Band gap, mean nearest-neighbour distance and density of crystals that contain hydrogen

The table below gives the band gap, mean nearest-neighbour distance and density of 14 crystals that contain hydrogen, calculated with TPSS in VASP. Unlike the other columns, the mean atomic mass is taken from the formula rather than from the calculations.

```
crystal  structure  band gap (eV)  mean nearest-neighbour distance (Å)  mean atomic mass (u)  density (g/cm³)
LiH      rock salt          3.364                               1.9610                   4.0            0.875
TiH2      fluorite          0.000                               1.9074                  16.6            3.877
KH       rock salt          3.881                               2.8427                  20.1            1.450
TiH       P4_2/mmc          0.000                               1.8574                  24.4            4.140
K2PtH6       Fm-3m          4.428                               1.9393                  31.0            3.340
RbKH2       P4/mmm          3.311                               2.9366                  31.6            2.074
CaGaSiH       P3m1          0.359                               2.0796                  34.7            3.392
GeH       P4_2/mmc          0.000                               2.0817                  36.8            5.059
BaSrH4      P4/mmm          1.173                               2.6033                  38.2            3.366
CaGaGeH       P3m1          0.517                               2.0905                  45.9            4.364
LaH2      fluorite          0.000                               2.4379                  47.0            5.245
MoH       P4_2/mmc          0.000                               1.8320                  48.5            8.511
CaGaSnH       P3m1          0.242                               2.1555                  57.4            4.705
IrHS2          R3m          1.553                               1.8582                  64.3            6.238
```

Along the series CaGaSiH 0.359 eV, CaGaGeH 0.517 eV, CaGaSnH 0.242 eV, in which a single element is replaced by the one below it in the same group, the band gap neither rises nor falls consistently. As a rule, though not without exceptions, the crystals with a higher density are those with a smaller band gap. An exception is IrHS2 compared with TiH2: although the density of IrHS2 is higher (6.238 g/cm³ against 3.877 g/cm³), its band gap is larger (1.553 eV against 0.000 eV). Comparing K2PtH6 with BaSrH4 shows that similar densities (3.340 g/cm³, 3.366 g/cm³) can coexist with quite different band gaps (4.428 eV, 1.173 eV).